# A table of minimum direct gap, surface energy and electron affinity for films with (110) faces

Here we compare 11 films with (110) faces by their minimum direct gap, surface energy and electron affinity. Every value comes from a PBEsol calculation in GPAW.

| crystal | crystal structure | film | minimum direct gap (eV) | surface energy (J/m²) | electron affinity (eV) |
|---|---|---|---|---|---|
| CuBS2(110) | I-42d | 3.5 Å | 2.12 | 0.328 | 3.8 |
| Na4H3F(110) | P4/mmm | 11.8 Å | 3.52 | 0.237 | 0.8 |
| ZnO(110) | zinc blende | 4.8 Å | 1.49 | 1.091 | 4.4 |
| RbBr(110) | rock salt | 14.5 Å | 3.79 | 0.211 | 1.7 |
| CsCl(110) | CsCl type | 14.4 Å | 4.49 | 0.168 | 1.0 |
| TiO2(110) | I4_1/amd | 5.3 Å | 2.87 | 1.066 | 4.4 |
| Cs2NaInCl6(110) | Fm-3m | 14.8 Å | 2.92 | 0.197 | 3.9 |
| ZnCl2(110) | I-42d | 9.7 Å | 3.71 | 0.277 | 3.9 |
| CaH2(110) | fluorite | 17.1 Å | 0.24 | 0.639 | 2.4 |
| CsF(110) | rock salt | 8.4 Å | 4.45 | 0.251 | 0.8 |
| Rb2IBr(110) | P4/mmm | 7.1 Å | 4.12 | 0.086 | 1.7 |

Sort the crystals by minimum direct gap, and their surface energies mostly run the other way. With a minimum direct gap of 4.45 eV, CsF(110) outranks Cs2NaInCl6(110) at 2.92 eV. Its surface energy, however, comes out higher: 0.251 J/m² for CsF(110) against 0.197 J/m² for Cs2NaInCl6(110).